**Crystals of three elements: formation energy, density and mean nearest-neighbour distance**

revTPSS calculations in VASP gave the formation energy, density and mean nearest-neighbour distance listed here for 16 crystals of three elements. Mean atomic mass is fixed by the formula and is not a result of the calculations.

```
crystal,formation energy (eV/atom),density (g/cm³),mean nearest-neighbour distance (Å),mean atomic mass (u)
Fe3Co2Pd (P4/mmm),-0.05,9.159,2.46,65
Al5As4P (R3m),-0.48,3.439,2.43,47
LaIr3Si2 (P6/mmm),-0.96,12.889,2.57,129
SrCaO2 (P4/nmm),-2.86,4.205,2.42,40
Zr3Mo2Si3 (P6_3/mcm),-0.82,6.807,2.67,69
InBO3 (R-3c),-2.03,5.381,1.55,35
Pb2SeS (P4/mmm),-0.54,7.795,3.03,131
Sr3PbO (Pm-3m),-1.50,5.828,2.80,97
VCu3S4 (P-43m),-0.50,3.969,2.25,46
Ba2Ta2O7 (Fd-3m),-2.87,7.623,2.12,68
Mg3SeO2 (P-3m1),-2.00,3.953,2.30,31
TaNbN2 (P-3m1),-1.05,11.627,2.22,75
AlGa4As5 (I-4),-0.34,4.941,2.46,68
GaB3P4 (P-43m),-0.16,3.445,2.05,28
Pb4Se3S (P4/mmm),-0.57,8.035,3.03,137
CrWO6 (P4mm),-1.60,5.089,1.74,41
```

Mean atomic mass and mean nearest-neighbour distance mostly rise together: a higher mean atomic mass usually means a larger mean nearest-neighbour distance. Compare Ba2Ta2O7 and SrCaO2: the mean atomic mass of Ba2Ta2O7 is higher (68 u against 40 u), but its mean nearest-neighbour distance is smaller (2.12 Å against 2.42 Å).